Table: lattice parameter c and volume per atom for crystals of space group I-4 that contain selenium

This table holds the lattice parameter c and volume per atom for 6 crystals of space group I-4 that contain selenium. None of it is measured: the numbers were computed with SevenNet-l3i5+D3(BJ), using SevenNet 0.13.0.

| crystal | c (Å) | volume per atom (Å³) |
|---|---|---|
| AlCu2BSe4 | 10.32 | 19.0 |
| GaCu2BSe4 | 10.34 | 19.1 |
| InCu2BSe4 | 10.80 | 20.5 |
| TlCu2BSe4 | 11.06 | 20.9 |
| AlInCu2Se4 | 11.36 | 22.8 |
| Ga2CdSe4 | 10.83 | 25.6 |

The largest lattice parameter c belongs to AlInCu2Se4, with 11.36 Å, and the smallest lattice parameter c to AlCu2BSe4, with 10.32 Å. If you sort by volume per atom, you will see the lattice parameter c climb along with it for most of the crystals, though not for every one. Take Ga2CdSe4 (volume per atom 25.6 Å³, lattice parameter c 10.83 Å) and TlCu2BSe4 (volume per atom 20.9 Å³, lattice parameter c 11.06 Å). The first has the larger volume per atom, but its lattice parameter c is smaller, which goes against the trend. Each step down the group in AlCu2BSe4 10.32 Å, GaCu2BSe4 10.34 Å, InCu2BSe4 10.80 Å, TlCu2BSe4 11.06 Å brings a higher value of the lattice parameter c.